## Table of films that contain silicon: surface energy, electron affinity, minimum direct gap and ionisation energy

The table lists the surface energy, electron affinity, minimum direct gap and ionisation energy of 7 films that contain silicon. All values were calculated with PBEsol in VASP 6.6.1.

```
crystal          crystal structure    film  surface energy (J/m²)  electron affinity (eV)  minimum direct gap (eV)  ionisation energy (eV)
SiO2(0001)                  P3_221  16.3 Å                  2.407                    4.59                     3.86                     8.4
MgSiO3(100)                   C2/m  15.5 Å                  1.131                    3.29                     3.29                     6.5
ZrSiO4(100)                  I-4m2   7.4 Å                  0.755                    2.65                     3.51                     5.8
TiSiN2O(010)                    Cc  11.6 Å                  1.609                    3.37                     1.86                     5.2
ZnSiSbAs(11-20)                R3m   4.1 Å                  0.532                    4.32                     0.92                     5.2
Si2GeC(010)                     Cm   6.8 Å                  1.207                    4.72                     0.43                     5.0
CdSiTeC(11-20)                P3m1   7.7 Å                  0.369                    4.28                     0.67                     4.7
```

At the top of the range in ionisation energy stands SiO2(0001), with 8.4 eV. At the bottom stands CdSiTeC(11-20), with 4.7 eV. When the crystals are compared, a larger minimum direct gap is usually matched by a higher ionisation energy. One exception is ZrSiO4(100) compared with MgSiO3(100): ZrSiO4(100) has the larger minimum direct gap of the two (3.51 eV against 3.29 eV), yet its ionisation energy is lower (5.8 eV against 6.5 eV). Of these crystals, 4 contain oxygen. Their mean ionisation energy is 6.5 eV. For the others, it is 5.0 eV.